## Tabulated work function and surface energy of films with (10-10) faces

For 17 films with (10-10) faces, the work function and surface energy were calculated with PBE in Quantum ESPRESSO. The values are collected in the following table.

<table>
<tr><th>crystal</th><th>crystal structure</th><th>film</th><th>work function (eV)</th><th>surface energy (J/m²)</th></tr>
<tr><td>AlCu(10-10)</td><td>R-3m</td><td>5.6 Å</td><td>4.380</td><td>1.0</td></tr>
<tr><td>TaW2(10-10)</td><td>P-3m1</td><td>15.8 Å</td><td>4.186</td><td>3.4</td></tr>
<tr><td>LiPt2Sn(10-10)</td><td>P6_3/mmc</td><td>11.7 Å</td><td>4.570</td><td>1.1</td></tr>
<tr><td>Pt2Ge(10-10)</td><td>P-62m</td><td>5.9 Å</td><td>4.998</td><td>1.3</td></tr>
<tr><td>TaNb2N3(10-10)</td><td>P-62m</td><td>13.4 Å</td><td>3.976</td><td>2.6</td></tr>
<tr><td>TiWC2(10-10)</td><td>R-3m</td><td>4.4 Å</td><td>4.511</td><td>3.4</td></tr>
<tr><td>AlAg(10-10)</td><td>P-3m1</td><td>10.3 Å</td><td>4.343</td><td>0.7</td></tr>
<tr><td>YAl2N3(10-10)</td><td>P-3m1</td><td>10.8 Å</td><td>3.672</td><td>2.4</td></tr>
<tr><td>SiC(10-10)</td><td>NiAs type</td><td>12.4 Å</td><td>5.926</td><td>3.0</td></tr>
<tr><td>HfTi2N3(10-10)</td><td>P-3m1</td><td>5.4 Å</td><td>4.109</td><td>2.6</td></tr>
<tr><td>CoNi2Si6(10-10)</td><td>P-3m1</td><td>13.2 Å</td><td>4.761</td><td>1.5</td></tr>
<tr><td>La3ScIn2(10-10)</td><td>P-3m1</td><td>14.4 Å</td><td>3.251</td><td>0.9</td></tr>
<tr><td>Nb2CO(10-10)</td><td>R-3m</td><td>4.6 Å</td><td>4.309</td><td>2.2</td></tr>
<tr><td>NaNbS2(10-10)</td><td>P6_3/mmc</td><td>8.9 Å</td><td>3.996</td><td>1.2</td></tr>
<tr><td>Zr3CN2(10-10)</td><td>P-3m1</td><td>5.7 Å</td><td>3.558</td><td>2.6</td></tr>
<tr><td>TaSiC2(10-10)</td><td>P6_3mc</td><td>11.1 Å</td><td>4.019</td><td>1.5</td></tr>
<tr><td>ZnGeN2(10-10)</td><td>R-3m</td><td>4.3 Å</td><td>5.134</td><td>1.1</td></tr>
</table>

The values in the table reveal no clear connection between surface energy and work function. The mean surface energy is 2.5 J/m² among the 5 crystals that contain carbon and 1.6 J/m² among the others.